Here you find 9 crystals that contain oxygen with their band gap, effective hole mass, formation energy and volume per atom, all calculated with PBE using SIESTA.

| crystal | structure | band gap (eV) | hole mass (mₑ) | formation energy (eV/atom) | volume per atom (Å³) |
|---|---|---|---|---|---|
| Bi2Sb2PClO4 | Cm | 0.80 | 0.6 | -0.87 | 19.08 |
| MgZnCd2O4 | Cm | 0.61 | 0.4 | -1.53 | 14.59 |
| ZnCdSiGeO6 | R3 | 1.52 | 1.9 | -1.64 | 9.91 |
| SrMgO4 | P2_1/c | 2.42 | 2.7 | -1.81 | 12.55 |
| Ba4SnPbO8 | P2/m | 1.18 | 1.8 | -2.25 | 18.06 |
| ZrMoO5 | Pmn2_1 | 0.86 | 3.5 | -2.51 | 14.77 |
| HfTiPb2O6 | Amm2 | 2.34 | 0.6 | -2.56 | 13.81 |
| NaMgVO4 | Cmcm | 3.55 | 2.5 | -2.59 | 12.38 |
| ZrHf2SiO8 | I-4m2 | 4.07 | 3.7 | -3.23 | 12.33 |

Of all entries, Bi2Sb2PClO4 has the largest volume per atom, at 19.08 Å³, and ZnCdSiGeO6 the smallest, at 9.91 Å³. As a rule, where the band gap is larger, the volume per atom is smaller. Compare SrMgO4 with ZnCdSiGeO6: with band gap values of 2.42 eV and 1.52 eV, the band gap of SrMgO4 is larger. Its volume per atom, however, is larger, at 12.55 Å³ against 9.91 Å³. The same happens with Ba4SnPbO8 and MgZnCd2O4. Although the band gap of Ba4SnPbO8 is larger than that of MgZnCd2O4 (1.18 eV and 0.61 eV), the volume per atom of Ba4SnPbO8 is larger: 18.06 Å³ compared with 14.59 Å³. These results do not show that every crystal here can be made, and a few exist only on paper.